**Overview of crystals that contain palladium with calculated mean nearest-neighbour distance and density**

The table lists the mean nearest-neighbour distance and density of 10 crystals that contain palladium, calculated with CHGNet 0.3.0 in the chgnet package. The mean atomic mass column derives from the formula of each crystal, not from the calculations.

```
crystal,mean atomic mass (u),mean nearest-neighbour distance (Å),density (g/cm³)
PdPtSiGe (P2_1/m),100.6,2.471,10.296
Ni3Pd (Cu3Au type),70.6,2.568,9.791
PdPtSi2 (Pmn2_1),89.4,2.445,9.694
PdC (rock salt),59.2,2.220,8.991
Pd4SiGe3 (P2_1/m),84.0,2.530,8.595
In3Ni2Pd (Cmmm),94.7,2.681,8.428
PdSe2 (Pa-3),88.1,2.556,7.256
LiPd (WC type),56.7,2.616,6.714
Li2InPd (F-43m),58.8,2.784,5.878
Ca2Pd2Ge (Fdd2),73.1,2.742,5.577
```

Of all entries, PdPtSiGe reaches the highest density (10.296 g/cm³), while Ca2Pd2Ge shows the lowest (5.577 g/cm³). Ranking the crystals by mean nearest-neighbour distance and by density gives broadly opposite orders, with a larger mean nearest-neighbour distance usually meaning a lower density. PdPtSiGe departs from this tendency: its mean nearest-neighbour distance is larger than that of PdC (2.471 Å against 2.220 Å), yet its density is higher (10.296 g/cm³ against 8.991 g/cm³). The 3 crystals that contain silicon have a mean density of 9.528 g/cm³, the others a mean of 7.519 g/cm³.